The following table holds the distance to the site's neighbours, change in volume per atom and substitution energy of 12 point defects in crystals that contain ruthenium. The values come from calculations in GPAW 26.7.0 with PBEsol.

| crystal | crystal structure | defect | mean distance to neighbours (Å) | change in volume (%) | substitution energy (eV) |
|---|---|---|---|---|---|
| RuTe2 | Pa-3 | Sb-doped, cell of 24 atoms | 2.925 | 5.423 | 2.57 |
| RuSb2 | Pnnm | Bi-doped, cell of 24 atoms | 2.901 | 0.735 | 0.57 |
| Al2NiAgRu | I4mm | Pt-doped, cell of 25 atoms | 2.808 | -0.611 | -1.06 |
| Ru4Si3Ge | R3 | In-doped, cell of 32 atoms | 2.782 | 1.374 | 1.56 |
| RuGe | P2_13 | Os-doped, cell of 32 atoms | 2.770 | 0.187 | 0.74 |
| NiRuSi2 | P4/mmm | Pd-doped, cell of 32 atoms | 2.704 | 0.829 | 1.11 |
| Ni2Ir3RuSi3 | P3m1 | Ag-doped, cell of 36 atoms | 2.667 | 0.921 | 1.53 |
| NbAlRu2 | Heusler | Ta-doped, cell of 32 atoms | 2.652 | 0.032 | -0.28 |
| RuSi | CsCl type | As-doped, cell of 32 atoms | 2.554 | 0.775 | 1.62 |
| Co2NiRuSi8 | P4/mmm | Ga-doped, cell of 24 atoms | 2.538 | 4.179 | 2.41 |
| Al4CoPtRu2 | P4/mmm | Fe-doped, cell of 32 atoms | 2.510 | -0.800 | 0.63 |
| AlCuRu | half-Heusler | Ga-doped, cell of 24 atoms | 2.429 | -0.011 | 0.28 |

The change in volume per atom is largest for Sb-doped RuTe2, at 5.423 %, and smallest for Fe-doped Al4CoPtRu2, at -0.800 %. Crystals with a higher substitution energy tend to have a larger change in volume per atom. The tendency does not hold for Fe-doped Al4CoPtRu2 compared with Ta-doped NbAlRu2. Although the substitution energy of Fe-doped Al4CoPtRu2 is higher, at 0.63 eV against -0.28 eV, its change in volume per atom of -0.800 % is smaller than the 0.032 % of Ta-doped NbAlRu2. The mean change in volume per atom is -0.348 % among the 4 crystals that contain aluminium and 1.803 % among the others.